Calculated electronic permittivity and band gap of crystals that contain silicon

This table reports calculated electronic permittivity and band gap for 8 crystals that contain silicon. All values come from PBEsol calculations performed in Quantum ESPRESSO 7.5. The crystal structures used in these calculations had previously been relaxed with PBE.

```
crystal     structure  electronic relative permittivity  band gap (eV)
SiO2           rutile                               3.5           5.02
ZrSiO4          F-43m                               2.3           5.01
HfSiO4          F-43m                               2.2           4.85
Si3N4          P6_3/m                               4.3           4.11
Si3N4           I-43d                               4.7           3.92
MgSiN2          I-42d                               4.5           3.34
HfPtSi   half-Heusler                              15.6           1.25
SiC2             P3m1                               7.1           1.19
```

With an electronic permittivity of 15.6, HfPtSi stands at the top of the set. HfSiO4 stands at the bottom, with 2.2. On the whole, a higher electronic permittivity is accompanied by a smaller band gap. One departure from the trend concerns SiO2 and HfSiO4. With 3.5 against 2.2, SiO2 has the higher electronic permittivity, but its band gap (5.02 eV) is larger than that of HfSiO4 (4.85 eV).